Density and volume per atom of crystals of three elements

The table below lists density and volume per atom for 20 crystals of three elements, all calculated with MACE-MPA-0+D3(BJ) in MACE 0.3.16.

<table>
<tr><th>crystal</th><th>density (g/cm³)</th><th>volume per atom (Å³)</th></tr>
<tr><td>Sb3AsSe6 (Cm)</td><td>6.04</td><td>25.1</td></tr>
<tr><td>ZrHf2Se6 (P-31m)</td><td>7.06</td><td>24.1</td></tr>
<tr><td>ZnPb3S4 (R-3m)</td><td>7.28</td><td>23.2</td></tr>
<tr><td>GeSn3O8 (P3)</td><td>3.43</td><td>22.5</td></tr>
<tr><td>AgBiS2 (R-3m)</td><td>7.30</td><td>21.7</td></tr>
<tr><td>MgGeP2 (I-42d)</td><td>3.06</td><td>21.6</td></tr>
<tr><td>Zn4SeS3 (Cm)</td><td>4.47</td><td>20.3</td></tr>
<tr><td>Al2Ga3P5 (Cm)</td><td>3.44</td><td>20.2</td></tr>
<tr><td>Ge4SeS7 (P3m1)</td><td>4.07</td><td>20.2</td></tr>
<tr><td>TaNbAs2 (Imm2)</td><td>10.36</td><td>17.0</td></tr>
<tr><td>TiCoSb (half-Heusler)</td><td>7.69</td><td>16.4</td></tr>
<tr><td>ScBiO3 (R3m)</td><td>6.79</td><td>14.8</td></tr>
<tr><td>ZrTi3O8 (Cm)</td><td>3.90</td><td>12.9</td></tr>
<tr><td>HfTiO4 (I-4m2)</td><td>6.27</td><td>12.8</td></tr>
<tr><td>LiNbO3 (C2/m)</td><td>4.10</td><td>12.0</td></tr>
<tr><td>TiVO4 (Pmn2_1)</td><td>3.93</td><td>11.5</td></tr>
<tr><td>Co2SiGe (P2_1)</td><td>8.11</td><td>11.2</td></tr>
<tr><td>ScAlO3 (R3m)</td><td>3.62</td><td>11.0</td></tr>
<tr><td>Hf2TiO6 (P-3m1)</td><td>9.04</td><td>10.2</td></tr>
<tr><td>Li8GeO6 (P6_3cm)</td><td>2.66</td><td>9.3</td></tr>
</table>

The density gives little guide to the volume per atom here. Density is the mean atomic mass divided by the volume per atom. With the mass in u and the volume in Å³, multiplying by 1.6605 gives g/cm³. Among the 9 crystals that contain oxygen, the volume per atom averages 13.0 Å³. The remaining crystals average 20.1 Å³. Between Li8GeO6, at 9.3 Å³, and Sb3AsSe6, at 25.1 Å³, lie all other volumes per atom of the table. Similar density does not imply similar volume per atom: Ge4SeS7 (4.07 g/cm³, 20.2 Å³) and LiNbO3 (4.10 g/cm³, 12.0 Å³) show this.